**Band gaps for crystals that contain aluminium**

For a first look at crystals that contain aluminium, the table shows the band gaps of 9 of them, as calculated with G0W0@PBE in ABINIT. A different method, PBE, was used earlier to relax the crystal structures. One column is different from the rest: the mean atomic mass follows from the formula and is not a calculated result.

| crystal | structure | mean atomic mass (u) | band gap (eV) |
|---|---|---|---|
| Al2InSb3 | P3m1 | 89.0 | 0.967 |
| Al3Sb2As | P3m1 | 66.6 | 0.802 |
| YAlInN3 | P3m1 | 45.5 | 2.289 |
| AlN | rock salt | 20.5 | 5.821 |
| AlN | wurtzite | 20.5 | 5.499 |
| AlBN2 | P-4m2 | 16.5 | 4.472 |
| AlAsO3 | R3m | 30.0 | 5.513 |
| AlGa2As3 | P3m1 | 65.2 | 0.936 |
| GaAlN2 | P4/mmm | 31.2 | 1.722 |

Of all the crystals in the table, AlN (rock salt) has the largest band gap, 5.821 eV, and Al3Sb2As has the smallest, 0.802 eV. Crystals with a larger band gap mostly have a lower mean atomic mass. AlAsO3 and AlBN2 go against this. With 5.513 eV, AlAsO3 has the larger band gap (for AlBN2 it is 4.472 eV), but the mean atomic mass of AlAsO3, 30.0 u, is higher than that of AlBN2, 16.5 u. On average, the band gap is 3.961 eV for the 5 crystals that contain nitrogen and 2.054 eV for the remaining ones.